Density of states near the Fermi level and net spin moment per atom of crystals of space group P4/mmm

Below are 14 crystals of space group P4/mmm. The columns give their density of states near the Fermi level and net spin moment per atom. These values come from r2SCAN calculations in VASP 6.6.1. The crystal structures were relaxed beforehand with PBEsol.

| crystal | DOS within 0.2 eV of the Fermi level (states/eV per atom) | net moment per atom (μB) |
|---|---|---|
| MnCoNi6 | 0.69 | 1.2 |
| La2GaRuO6 | 0.17 | 0.1 |
| ScTiCu2 | 0.85 | 0.2 |
| Mn3NiN | 0.76 | 1.9 |
| Sr2IrSnO6 | 0.22 | 0.1 |
| ZnCoPb2S4 | 0.40 | 0.3 |
| Fe4Co3Rh | 0.51 | 2.3 |
| YTiAl2O6 | 0.13 | 0.1 |
| ZrRuN2 | 0.56 | 0.1 |
| NbCo2Ni | 0.32 | 0.2 |
| MnFe6Pt | 0.46 | 2.4 |
| ScTi2BiO6 | 0.82 | 0.0 |
| Fe6RuGe | 0.70 | 2.0 |
| ZnFe2Ni | 0.44 | 1.5 |

- The largest net spin moment per atom belongs to MnFe6Pt, with 2.4 μB. The smallest belongs to ScTi2BiO6, with 0.0 μB.
- The net spin moment per atom and the density of states near the Fermi level seem unrelated in this set.
- The mean net spin moment per atom is 2.0 μB for the 4 crystals that contain iron. It is 0.4 μB for the others.